## Calculated elastic constant C11, minimum optical phonon frequency and band gap of crystals that contain bromine

This section collects elastic constant C11, minimum optical phonon frequency and band gap for 10 crystals that contain bromine. The values are results of PBE calculations carried out with GPAW 26.7.0. The mean atomic mass listed in the table is not a calculated result. It follows directly from the chemical formula.

| crystal | structure | C11 (GPa) | mean atomic mass (u) | min. optical phonon at Γ (cm⁻¹) | band gap (eV) |
|---|---|---|---|---|---|
| Ti2PBr | P-6m2 | 153.7 | 51.65 | 145.63 | 0.00 |
| KAgBr2 | P-3m1 | 32.5 | 76.69 | 46.47 | 2.22 |
| Rb3I2Br | P-3m1 | 16.6 | 98.35 | 35.32 | 3.73 |
| CuBr | wurtzite | 57.5 | 71.72 | 34.17 | 0.44 |
| CuAgBr2 | R3m | 41.3 | 82.81 | 24.09 | 0.38 |
| Cs2SnBr6 | Fm-3m | 11.7 | 95.99 | 22.22 | 1.46 |
| Cs3HBr2 | P-6m2 | 13.2 | 93.26 | 16.78 | 2.72 |
| Ag3I2Br | P-3m1 | 49.0 | 109.55 | 12.10 | 0.77 |
| Cs2BrCl | P4mm | 29.7 | 95.29 | 11.83 | 4.41 |
| CsRb3H2Br2 | I4/mmm | 25.4 | 68.89 | −56.74 | 2.79 |

When the crystals are compared pairwise, the one with the larger band gap mostly has the lower elastic constant C11. Not every pair follows the rule. For Cs2BrCl the band gap is 4.41 eV and for Cs2SnBr6 it is 1.46 eV, yet the elastic constant C11 of Cs2BrCl (29.7 GPa) is higher than that of Cs2SnBr6 (11.7 GPa). The mean elastic constant C11 is 58.4 GPa for the crystals outside the group of 4 that contain caesium, and 20.0 GPa within that group. At the upper end of the elastic constant C11 column stands Ti2PBr with 153.7 GPa. At the lower end stands Cs2SnBr6 with 11.7 GPa. A few frequencies in this table may be negative. These are imaginary frequencies, and their presence means the structure would not remain stable in the form shown.